Point defects in crystals that contain fluorine and their change in volume per atom, gap between filled and empty levels and distance to the site's neighbours

The following table gives change in volume per atom, gap between filled and empty levels and distance to the site's neighbours for 9 point defects in crystals that contain fluorine. Each value is a calculated one. The method is PBE, and the program is CP2K.

<table>
<tr><th>crystal</th><th>crystal structure</th><th>defect</th><th>change in volume (%)</th><th>gap between filled and empty levels (eV)</th><th>mean distance to neighbours (Å)</th></tr>
<tr><td>K2TiF6</td><td>P-3m1</td><td>Tl-doped, cell of 27 atoms</td><td>2.5</td><td>4.1</td><td>3.03</td></tr>
<tr><td>PbF2</td><td>fluorite</td><td>Si-doped, cell of 24 atoms</td><td>4.2</td><td>2.6</td><td>2.72</td></tr>
<tr><td>BaSrF4</td><td>R-3m</td><td>Ca-doped, cell of 24 atoms</td><td>-1.9</td><td>6.3</td><td>2.51</td></tr>
<tr><td>CdF2</td><td>fluorite</td><td>Bi-doped, cell of 24 atoms</td><td>4.5</td><td>0.0</td><td>2.39</td></tr>
<tr><td>CaF2</td><td>I4/mmm</td><td>Sc-doped, +1% biaxial strain in the (001) plane, cell of 24 atoms</td><td>-1.1</td><td>0.1</td><td>2.35</td></tr>
<tr><td>NaYF4</td><td>R-3m</td><td>Sc-doped, cell of 24 atoms</td><td>-3.0</td><td>5.9</td><td>2.21</td></tr>
<tr><td>YF3</td><td>ReO3 type</td><td>In-doped, cell of 32 atoms</td><td>-1.4</td><td>5.6</td><td>2.14</td></tr>
<tr><td>LuSc2F9</td><td>Cmmm</td><td>Al-doped, cell of 24 atoms</td><td>-5.3</td><td>5.9</td><td>1.87</td></tr>
<tr><td>MgZnF4</td><td>Cmmm</td><td>Al-doped, −2% biaxial strain in the (001) plane, cell of 24 atoms</td><td>1.0</td><td>0.0</td><td>1.86</td></tr>
</table>

The change in volume per atom is largest for Bi-doped CdF2, at 4.5 %. It is smallest for Al-doped LuSc2F9, at -5.3 %. The gap between filled and empty levels tends to fall as the change in volume per atom rises. When the change in volume per atom is larger, the gap between filled and empty levels is mostly smaller. An exception is Tl-doped K2TiF6. Its change in volume per atom of 2.5 % is larger than the -1.1 % of Sc-doped CaF2. Its gap between filled and empty levels of 4.1 eV is larger than the 0.1 eV of Sc-doped CaF2. This is not the only exception. For Si-doped PbF2 and Al-doped MgZnF4, the change in volume per atom is 4.2 % and 1.0 %, so Si-doped PbF2 has the larger change in volume per atom. The gap between filled and empty levels is 2.6 eV for Si-doped PbF2 and 0.0 eV for Al-doped MgZnF4, so the gap between filled and empty levels of Si-doped PbF2 is larger.